## Computed density and volume per atom of crystals of space group I4_1/amd

Using the unnamed code with r2SCAN+rVV10, we calculated the density and volume per atom of 9 crystals of space group I4_1/amd, and the results are collected in the table. The mean atomic mass needs no calculation beyond the formula itself.

```
crystal  density (g/cm³)  volume per atom (Å³)  mean atomic mass (u)
WSe2                 9.6                19.723                   114
TlSbO2               8.7                17.046                    90
HgH2                 8.3                13.436                    68
WS2                  7.9                17.381                    83
SnTe2                6.7                30.812                   125
As2Se                5.9                21.308                    76
SnH2                 4.2                15.761                    40
TiO2                 3.9                11.319                    27
Si                   3.1                15.182                    28
```

- Across the table, mean atomic mass mostly increases along with volume per atom, so a larger volume per atom tends to mean a higher mean atomic mass.
- Consider As2Se and TlSbO2. Although the volume per atom of As2Se is larger (21.308 Å³ against 17.046 Å³), its mean atomic mass is lower: 76 u against 90 u.
- Among all entries, SnTe2 shows the largest volume per atom (30.812 Å³) and TiO2 the smallest (11.319 Å³).